### Mean nearest-neighbour distance, effective hole mass, minimum direct gap and effective electron mass in crystals of space group R32, computed values

Here you find calculated mean nearest-neighbour distance, effective hole mass, minimum direct gap and effective electron mass for 16 crystals of space group R32. The method is PBEsol, and the program is VASP.

| crystal | mean nearest-neighbour distance (Å) | hole mass (mₑ) | minimum direct gap (eV) | electron mass (mₑ) |
|---|---|---|---|---|
| YTlO3 | 2.22 | 1.93 | 1.35 | 0.3 |
| Sc5AlN6 | 2.06 | 0.38 | 1.56 | 0.4 |
| RbLiTa2O6 | 2.11 | 1.88 | 2.30 | 0.5 |
| BaSc2HfO6 | 2.05 | 0.90 | 2.81 | 0.5 |
| RbBe2BO3F2 | 1.61 | 2.51 | 6.08 | 0.5 |
| KZn2BO3F2 | 1.77 | 2.00 | 3.83 | 0.5 |
| BaHfBi2O6 | 2.15 | 0.48 | 0.60 | 0.6 |
| LiTa2AgO6 | 2.03 | 1.88 | 1.93 | 0.6 |
| Ta2CuAgO6 | 2.02 | 3.01 | 0.80 | 0.6 |
| BaSc2B2O7 | 1.62 | 2.46 | 4.27 | 0.6 |
| SrSc2ZrO6 | 2.04 | 0.84 | 3.12 | 0.7 |
| Sc2ZrPbO6 | 2.05 | 2.96 | 2.33 | 0.8 |
| HfAl2PbO6 | 1.97 | 1.24 | 3.10 | 0.9 |
| ZrAl2PbO6 | 1.97 | 1.23 | 2.79 | 1.3 |
| Al2PbB2O7 | 1.55 | 2.99 | 4.62 | 1.6 |
| La2ZrPbO6 | 2.17 | 2.09 | 1.77 | 1.7 |

Al2PbB2O7 has the smallest mean nearest-neighbour distance of all entries. YTlO3 has the largest mean nearest-neighbour distance. Crystals with a larger minimum direct gap tend to have a smaller mean nearest-neighbour distance. The trend is not strict. For RbLiTa2O6 the minimum direct gap is 2.30 eV, for Ta2CuAgO6 it is 0.80 eV. So RbLiTa2O6 has the larger minimum direct gap. But the mean nearest-neighbour distance of RbLiTa2O6 (2.11 Å) is larger than that of Ta2CuAgO6 (2.02 Å).